I calculated the density of states near the Fermi level and substitution energy of 13 nickel-doped crystals with PBEsol, using VASP, and put the results in the table below.

| crystal | crystal structure | defect | DOS within 0.4 eV of the Fermi level (states/eV per atom) | substitution energy (eV) |
|---|---|---|---|---|
| CaCo2As2 | I4/mmm | Ni-doped, cell of 25 atoms | 0.7 | 0.0 |
| Al6Cu2Ru | P-3m1 | Ni-doped, cell of 36 atoms | 0.4 | -0.8 |
| Hg4Pt | Im-3m | Ni-doped, cell of 25 atoms | 0.2 | 0.5 |
| SrMnCoAs2 | I-4m2 | Ni-doped, cell of 25 atoms | 0.7 | -0.4 |
| Fe11Si5 | Pm-3m | Ni-doped, cell of 32 atoms | 0.8 | 0.0 |
| AgAuSb | P4/nmm | Ni-doped, cell of 24 atoms | 0.3 | 0.1 |
| CuAu3 | Cu3Au type | Ni-doped, cell of 32 atoms | 0.4 | 0.4 |
| CoAg | R-3m | Ni-doped, cell of 32 atoms | 1.2 | -0.4 |
| WSiGe | I4mm | Ni-doped, cell of 27 atoms | 0.3 | 1.2 |
| HfN | rock salt | Ni-doped, cell of 32 atoms | 0.3 | 3.5 |
| Al4CuIr | I422 | Ni-doped, cell of 24 atoms | 0.4 | 0.6 |
| MnSb | NiAs type | Ni-doped, cell of 32 atoms | 0.8 | -0.5 |
| ZrCo2Si2 | I4/mmm | Ni-doped, cell of 25 atoms | 0.6 | 0.1 |

In general, the substitution energy goes down as the density of states near the Fermi level goes up. Where the density of states near the Fermi level is higher, the substitution energy tends to be lower. It doesn't hold for every pair. For Ni-doped Fe11Si5 I get a density of states near the Fermi level of 0.8 states/eV per atom and a substitution energy of 0.0 eV, for Ni-doped Al6Cu2Ru a density of states near the Fermi level of 0.4 states/eV per atom and a substitution energy of -0.8 eV, so Ni-doped Fe11Si5 has the higher density of states near the Fermi level but its substitution energy is higher.